# Crystals of three elements compared by refractive index at 589 nm with excitons, exciton binding energy and energy of the first bright exciton

This table gathers the refractive index at 589 nm with excitons, exciton binding energy and energy of the first bright exciton of 7 crystals of three elements, all computed at the G0W0+BSE level with VASP 6.6.1. The geometries were not optimised in these calculations but taken from an earlier relaxation with HSE06+D3.

<table>
<tr><th>crystal</th><th>structure</th><th>refractive index at 589 nm, with excitons</th><th>binding energy of the lowest direct exciton (eV)</th><th>first bright exciton (eV)</th></tr>
<tr><td>CuCN</td><td>R3m</td><td>2.072</td><td>1.21</td><td>3.52</td></tr>
<tr><td>MoH3F3</td><td>R3m</td><td>2.067</td><td>2.31</td><td>3.19</td></tr>
<tr><td>AuCN</td><td>R3m</td><td>2.012</td><td>0.86</td><td>4.85</td></tr>
<tr><td>AgCN</td><td>R3m</td><td>1.814</td><td>1.16</td><td>5.13</td></tr>
<tr><td>TeCO</td><td>R3m</td><td>1.734</td><td>2.81</td><td>5.45</td></tr>
<tr><td>FeC5O5</td><td>C2/c</td><td>1.713</td><td>2.95</td><td>3.78</td></tr>
<tr><td>SeCO</td><td>R3m</td><td>1.615</td><td>3.78</td><td>6.61</td></tr>
</table>

A higher energy of the first bright exciton usually goes along with a lower refractive index at 589 nm with excitons, although the pattern is not strict. The tendency does not hold everywhere. For AgCN, the energy of the first bright exciton is 5.13 eV, above the 3.78 eV of FeC5O5, but the refractive index at 589 nm with excitons of AgCN, 1.814, is higher than that of FeC5O5, 1.713. A mean refractive index at 589 nm with excitons of 1.687 is found for the 3 entries that contain oxygen, compared with 1.991 for the rest. The highest refractive index at 589 nm with excitons in the table belongs to CuCN (2.072), the lowest to SeCO (1.615).